# Minimum optical phonon frequency and Drude plasma energy of crystals of space group P4mm

This page lists the minimum optical phonon frequency and Drude plasma energy of 10 crystals of space group P4mm. I calculated all values with PBEsol in the unnamed code.

```
crystal    min. optical phonon at Γ (cm⁻¹)  Drude plasma energy (eV)
TiCuIrW                             156.44                     3.552
Al3AgPtRh                            63.61                     5.271
TiCuRhW                             162.71                     3.689
Ti2W2SiGe                           113.93                     4.177
TaAl3Ag2                             39.81                     5.050
TiNbAlW                             154.68                     2.894
TiCuPtW                             140.69                     3.479
TiCu2Mo                             130.51                     3.464
Ti2CuRu                             151.92                     4.078
TiCoIr2                             112.50                     4.168
```

I see a general tendency for a higher Drude plasma energy to go with a lower minimum optical phonon frequency. One exception is TiCuRhW: its Drude plasma energy is higher than that of TiCu2Mo (3.689 eV against 3.464 eV), yet its minimum optical phonon frequency is higher (162.71 cm⁻¹ against 130.51 cm⁻¹). For the crystals that contain tungsten, 5 in all, the Drude plasma energy averages 3.558 eV. For the remaining ones it averages 4.406 eV.